This section reports the formation energy and density of states near the Fermi level of 8 crystals of space group R-3c. The values were computed at the PBE level using Quantum ESPRESSO. Mean atomic masses are taken from the formula of each crystal.

| crystal | formation energy (eV/atom) | DOS within 0.2 eV of the Fermi level (states/eV per atom) | mean atomic mass (u) |
|---|---|---|---|
| YTiO3 | -3.1306 | 0.36 | 37.0 |
| ScTiO3 | -3.0128 | 0.42 | 28.2 |
| VBO3 | -2.3093 | 0.43 | 21.9 |
| Zr3O | -1.3995 | 0.44 | 72.4 |
| FeBS3 | -0.2728 | 0.49 | 32.6 |
| LiOsO3 | -1.3489 | 0.56 | 49.0 |
| LiBiSe3 | -0.2412 | 0.60 | 90.6 |
| Ni3C | 0.0143 | 0.65 | 47.0 |

The density of states near the Fermi level ranges from 0.36 states/eV per atom for YTiO3 to 0.65 states/eV per atom for Ni3C. Where the formation energy is higher, the density of states near the Fermi level is mostly higher too.

The tendency does not hold for FeBS3 and LiOsO3: FeBS3 has the higher formation energy, -0.2728 eV/atom against -1.3489 eV/atom, but a lower density of states near the Fermi level, 0.49 states/eV per atom against 0.56 states/eV per atom. The mean density of states near the Fermi level is 0.44 states/eV per atom for the 5 crystals that contain oxygen. It is 0.58 states/eV per atom for all other crystals in the table.